Below are the density of states near the Fermi level, product of resistivity and mean free path and Fermi velocity of 19 crystals of two elements. Every value was computed with r2SCAN using the unnamed plane-wave code.

```json
[
  {"crystal": "ZrCl2", "structure": "fluorite", "DOS within 0.2 eV of the Fermi level (states/eV per atom)": 1.9, "resistivity × mean free path (×10⁻¹⁶ Ω m²)": 11.0, "mean Fermi velocity (×10⁵ m/s)": 1.384},
  {"crystal": "PdPt3", "structure": "Cmmm", "DOS within 0.2 eV of the Fermi level (states/eV per atom)": 1.8, "resistivity × mean free path (×10⁻¹⁶ Ω m²)": 4.2, "mean Fermi velocity (×10⁵ m/s)": 3.322},
  {"crystal": "LaN2", "structure": "fluorite", "DOS within 0.2 eV of the Fermi level (states/eV per atom)": 1.4, "resistivity × mean free path (×10⁻¹⁶ Ω m²)": 6.6, "mean Fermi velocity (×10⁵ m/s)": 3.100},
  {"crystal": "Y2Si", "structure": "R-3m", "DOS within 0.2 eV of the Fermi level (states/eV per atom)": 0.9, "resistivity × mean free path (×10⁻¹⁶ Ω m²)": 25.2, "mean Fermi velocity (×10⁵ m/s)": 2.749},
  {"crystal": "LaNi", "structure": "Cmcm", "DOS within 0.2 eV of the Fermi level (states/eV per atom)": 0.8, "resistivity × mean free path (×10⁻¹⁶ Ω m²)": 11.7, "mean Fermi velocity (×10⁵ m/s)": 4.033},
  {"crystal": "NaSr", "structure": "CsCl type", "DOS within 0.2 eV of the Fermi level (states/eV per atom)": 0.8, "resistivity × mean free path (×10⁻¹⁶ Ω m²)": 16.1, "mean Fermi velocity (×10⁵ m/s)": 6.681},
  {"crystal": "NbRu2", "structure": "I4/mmm", "DOS within 0.2 eV of the Fermi level (states/eV per atom)": 0.7, "resistivity × mean free path (×10⁻¹⁶ Ω m²)": 8.7, "mean Fermi velocity (×10⁵ m/s)": 4.638},
  {"crystal": "V2B", "structure": "CdI2 type", "DOS within 0.2 eV of the Fermi level (states/eV per atom)": 0.7, "resistivity × mean free path (×10⁻¹⁶ Ω m²)": 9.0, "mean Fermi velocity (×10⁵ m/s)": 3.381},
  {"crystal": "ZrF2", "structure": "I4/mmm", "DOS within 0.2 eV of the Fermi level (states/eV per atom)": 0.7, "resistivity × mean free path (×10⁻¹⁶ Ω m²)": 12.7, "mean Fermi velocity (×10⁵ m/s)": 2.707},
  {"crystal": "TaN", "structure": "zinc blende", "DOS within 0.2 eV of the Fermi level (states/eV per atom)": 0.6, "resistivity × mean free path (×10⁻¹⁶ Ω m²)": 9.5, "mean Fermi velocity (×10⁵ m/s)": 4.110},
  {"crystal": "InMo3", "structure": "P4/mmm", "DOS within 0.2 eV of the Fermi level (states/eV per atom)": 0.6, "resistivity × mean free path (×10⁻¹⁶ Ω m²)": 15.2, "mean Fermi velocity (×10⁵ m/s)": 3.485},
  {"crystal": "CaMg3", "structure": "Fm-3m", "DOS within 0.2 eV of the Fermi level (states/eV per atom)": 0.5, "resistivity × mean free path (×10⁻¹⁶ Ω m²)": 15.2, "mean Fermi velocity (×10⁵ m/s)": 6.757},
  {"crystal": "NiTe2", "structure": "CdI2 type", "DOS within 0.2 eV of the Fermi level (states/eV per atom)": 0.5, "resistivity × mean free path (×10⁻¹⁶ Ω m²)": 15.5, "mean Fermi velocity (×10⁵ m/s)": 5.503},
  {"crystal": "VMo3", "structure": "Immm", "DOS within 0.2 eV of the Fermi level (states/eV per atom)": 0.5, "resistivity × mean free path (×10⁻¹⁶ Ω m²)": 7.9, "mean Fermi velocity (×10⁵ m/s)": 6.881},
  {"crystal": "LaMg3", "structure": "Fm-3m", "DOS within 0.2 eV of the Fermi level (states/eV per atom)": 0.5, "resistivity × mean free path (×10⁻¹⁶ Ω m²)": 17.5, "mean Fermi velocity (×10⁵ m/s)": 6.137},
  {"crystal": "Au3Pt", "structure": "I4/mmm", "DOS within 0.2 eV of the Fermi level (states/eV per atom)": 0.3, "resistivity × mean free path (×10⁻¹⁶ Ω m²)": 11.1, "mean Fermi velocity (×10⁵ m/s)": 9.621},
  {"crystal": "MoC", "structure": "WC type", "DOS within 0.2 eV of the Fermi level (states/eV per atom)": 0.2, "resistivity × mean free path (×10⁻¹⁶ Ω m²)": 17.2, "mean Fermi velocity (×10⁵ m/s)": 5.847},
  {"crystal": "CaSi2", "structure": "R-3m", "DOS within 0.2 eV of the Fermi level (states/eV per atom)": 0.2, "resistivity × mean free path (×10⁻¹⁶ Ω m²)": 49.8, "mean Fermi velocity (×10⁵ m/s)": 4.024},
  {"crystal": "CaSi2", "structure": "CdI2 type", "DOS within 0.2 eV of the Fermi level (states/eV per atom)": 0.2, "resistivity × mean free path (×10⁻¹⁶ Ω m²)": 39.4, "mean Fermi velocity (×10⁵ m/s)": 6.553}
]
```

Broadly speaking, crystals whose Fermi velocity is higher mostly have a lower density of states near the Fermi level. This does not hold for NaSr and CaSi2 (R-3m). The Fermi velocity of NaSr is higher (6.681 ×10⁵ m/s against 4.024 ×10⁵ m/s), but its density of states near the Fermi level of 0.8 states/eV per atom is higher than the 0.2 states/eV per atom of CaSi2 (R-3m).